Gap between filled and empty levels and maximum atomic spin moment across point defects in crystals that contain tantalum

For 15 point defects in crystals that contain tantalum we have calculated the gap between filled and empty levels and maximum atomic spin moment with PBE, using CP2K, and the results are collected in the following table. The geometries entering these calculations come from a prior relaxation with r2SCAN.

| crystal | crystal structure | defect | gap between filled and empty levels (eV) | max. spin moment of an atom (μB) |
|---|---|---|---|---|
| Ta2O5 | C2/m | 25% Sn | 1.344 | 0.55 |
| TaPO5 | C2/c | Sn-doped, cell of 28 atoms | 0.860 | 0.83 |
| LaYTa2O8 | C2 | Ta vacancy (site 1 of 2), cell of 23 atoms | 0.662 | 0.40 |
| LuYTa2O8 | C2 | 12.5% N | 0.638 | 0.78 |
| TaInO4 | P2/c | In vacancy, cell of 23 atoms | 0.385 | 0.73 |
| YTaO4 | P2/c | 12.5% N | 0.259 | 0.73 |
| ScTaSi2O8 | I-4m2 | Sb-doped, cell of 36 atoms | 0.240 | 0.62 |
| TaAlO4 | Cmmm | Si-doped, cell of 24 atoms | 0.146 | 0.47 |
| Ta3VO10 | Pm | 10% N | 0.000 | 0.93 |
| TaCu3Se4 | P-43m | Ta vacancy, cell of 31 atoms | 0.000 | 0.20 |
| LiTaO3 | R3c | Ta vacancy, cell of 39 atoms | 0.000 | 1.09 |
| YScTa2O8 | P2 | Hf-doped, cell of 48 atoms | 0.000 | 0.17 |
| K3TaNb2O9 | Cm | 11.1% N | 0.000 | 0.87 |
| TaNbO5 | P1 | Ti-doped, cell of 42 atoms | 0.000 | 0.10 |
| KTaO3 | cubic perovskite | Ta vacancy, cell of 34 atoms | 0.000 | 0.67 |

In this table, the maximum atomic spin moment and the gap between filled and empty levels show no clear relation to each other.